**Mean nearest-neighbour distance and band gap of crystals of space group Pmm2 that contain oxygen**

Below are calculated mean nearest-neighbour distance and band gap for 6 crystals of space group Pmm2 that contain oxygen. Method: LDA, program: VASP 6.6.1.

```
crystal    mean nearest-neighbour distance (Å)  band gap (eV)
Hf3SiO8                                 1.8898            2.7
LiLaTi2O6                               1.9588            2.0
Ta2O5                                   1.9247            2.0
KLaTi2O6                                2.0734            1.8
NbPb2BiO6                               2.0667            1.2
ZrHf2NbO8                               2.0534            0.0
```

The band gap runs from 0.0 eV for ZrHf2NbO8 up to 2.7 eV for Hf3SiO8. On the whole, band gap goes down as mean nearest-neighbour distance goes up: where the mean nearest-neighbour distance is larger, the band gap tends to be smaller. KLaTi2O6 and ZrHf2NbO8 go against this. KLaTi2O6 has the larger mean nearest-neighbour distance of the two (2.0734 Å against 2.0534 Å), yet its band gap is larger: 1.8 eV against 0.0 eV.

With LDA, calculated band gaps are typically on the small side compared with measurement.